### Point defects in crystals that contain hafnium: maximum shift of a host atom and defect formation energy

This brief covers 11 point defects in crystals that contain hafnium. For each, it gives maximum shift of a host atom and defect formation energy. The values come from PET-OMAD-S calculations run in UPET.

| crystal | crystal structure | defect | max. shift of a host atom (Å) | defect formation energy (eV) |
|---|---|---|---|---|
| Hf6C5 | C2/m | H interstitial, cell of 34 atoms | 0.02 | -0.992 |
| HfTi2N3 | I4/mmm | Ti-on-Hf antisite, cell of 30 atoms | 0.04 | -0.050 |
| Hf2Al3Au | R-3m | Al-on-Hf antisite, cell of 24 atoms | 0.06 | 1.413 |
| Hf5Si2C3 | R-3m | C vacancy (site 2 of 2), cell of 29 atoms | 0.21 | 3.014 |
| HfSiS | P4/nmm | Si interstitial, cell of 25 atoms | 0.30 | 4.694 |
| Hf4Al2CN | P-3m1 | C-on-N antisite, cell of 32 atoms | 0.04 | 1.483 |
| ZrHfC2 | P4/mmm | C vacancy (next to 4 Hf and 2 Zr), cell of 31 atoms | 0.10 | 1.349 |
| Zr3HfCN3 | R3m | H interstitial, cell of 33 atoms | 0.10 | 1.066 |
| Hf2SnS6 | – | S vacancy (next to 3 Hf), sheet, cell of 26 atoms | 0.41 | 2.665 |
| HfO2 | P2_1/c | O vacancy (4-fold site), cell of 23 atoms | 0.07 | 1.555 |
| Hf2Ti2C3N | R-3m | Ti vacancy, cell of 31 atoms | 0.12 | 7.332 |

No crystal here exceeds the S vacancy in Hf2SnS6 in maximum shift of a host atom, at 0.41 Å. None falls below the H interstitial in Hf6C5, at 0.02 Å. The maximum shift of a host atom and the defect formation energy tend to rise together. Crystals with a larger maximum shift of a host atom mostly have a higher defect formation energy. Compare the H interstitial in Zr3HfCN3 with the C-on-N antisite in Hf4Al2CN. The maximum shift of a host atom of the H interstitial in Zr3HfCN3 is larger, at 0.10 Å against 0.04 Å. The defect formation energy of the H interstitial in Zr3HfCN3 is lower, at 1.066 eV against 1.483 eV. This breaks the trend.

The defect energies are for neutral defects. Atoms are exchanged with the pure elements.